**Table of densities of states near the Fermi level for crystals that contain nickel**

For 11 crystals that contain nickel, the densities of states near the Fermi level below were calculated with optB88-vdW using SIESTA. The mean atomic mass is taken from the formula, not from any calculation. Such calculations leave open whether all of these crystals can be made, and some have never existed beyond paper.

```
crystal             DOS within 0.2 eV of the Fermi level (states/eV per atom)  mean atomic mass (u)
BeNi (CsCl type)                                                          0.5                    34
Al4Ni3Pd (P4/mmm)                                                         0.4                    49
V6NiCu (Pm-3)                                                             1.5                    53
NiCu3Se2S2 (Cmm2)                                                         0.8                    59
Ni2As2Se3S3 (R3)                                                          0.8                    60
LuNi2P2C (I4/mmm)                                                         0.5                    61
NiGe (P6/mmm)                                                             0.7                    66
Zr2FeNi3 (R-3m)                                                           1.2                    69
Ni2SI2O (Pmm2)                                                            0.6                    70
LuGa2Ni2C (I4/mmm)                                                        0.5                    74
Ni2Bi2Se3S3 (R3)                                                          0.7                    87
```

Knowing the density of states near the Fermi level says little here about the mean atomic mass.